## Calculated density of states near the Fermi level and Fermi velocity for elemental crystals

Below are the density of states near the Fermi level and Fermi velocity for 6 elemental crystals. All values were calculated with revPBE+SOC using Elk. Before these calculations, the structures had been relaxed with another method, PBE.

```
crystal     DOS within 0.2 eV of the Fermi level (states/eV per atom)  mean Fermi velocity (×10⁵ m/s)
Sn (Pm-3m)                                                      0.557                           13.07
Ge (Pm-3m)                                                      0.489                           13.95
In (Pm-3m)                                                      0.559                           12.88
In (bcc)                                                        0.471                           14.40
Bi (Pm-3m)                                                      0.581                           12.71
As (Pm-3m)                                                      0.448                           15.69
```

Of all the crystals listed, As has the highest Fermi velocity (15.69 ×10⁵ m/s) and Bi the lowest (12.71 ×10⁵ m/s). Sorted by Fermi velocity, the crystals stand in exactly the reverse order of that by density of states near the Fermi level.